Here we look at 16 crystals that contain hafnium. The table shows their maximum zone-centre phonon frequency without LO shift, density and minimum optical phonon frequency. We calculated these values with PET-MAD-S 1.6, using UPET.

| crystal | structure | max. phonon at Γ, no LO shift (cm⁻¹) | density (g/cm³) | min. optical phonon at Γ (cm⁻¹) |
|---|---|---|---|---|
| Hf2NbC2N | I4mm | 635.49 | 11.5 | 110 |
| Hf2Mo2CN3 | P-6m2 | 570.84 | 11.3 | 88 |
| Hf3TiVN5 | Imm2 | 584.73 | 10.9 | −38 |
| HfNbCN | P4/mmm | 596.39 | 10.8 | 135 |
| HfV2 | cubic Laves | 139.80 | 9.5 | −54 |
| ZrHfO4 | P-4m2 | 667.43 | 8.2 | 64 |
| HfSiS | P4/nmm | 356.57 | 8.0 | 103 |
| HfSiGePbO8 | P-1 | 821.04 | 7.8 | 77 |
| Hf3Ge3N8 | Pm | 905.25 | 7.2 | 49 |
| HfTi5N6 | P-6m2 | 710.24 | 7.1 | 86 |
| CsHfTlF6 | P3m1 | 567.53 | 6.3 | 36 |
| HfSi4C5 | I-4 | 824.15 | 5.2 | 207 |
| HfSi3Ge2N8 | Cc | 1025.82 | 5.1 | 91 |
| Hf2Ti2SeS7 | Cm | 362.43 | 4.8 | 63 |
| HfSi5Ge6 | P3m1 | 404.49 | 4.6 | 11 |
| NaHfAl4 | Pm | 344.86 | 4.6 | 71 |

The density and the minimum optical phonon frequency do not follow each other in any clear way. Knowing one does not tell you the other in this table. The density hardly differs between HfSi4C5 (5.2 g/cm³) and HfSi3Ge2N8 (5.1 g/cm³). The minimum optical phonon frequency differs clearly: 207 cm⁻¹ for HfSi4C5, 91 cm⁻¹ for HfSi3Ge2N8. Let us compare averages. The 4 crystals that contain carbon have a mean density of 9.7 g/cm³. The rest have a mean density of 7.0 g/cm³. Look at the signs of the phonon frequencies in this table. A negative value here stands for an imaginary frequency. An imaginary frequency means that the structure is not stable in this form.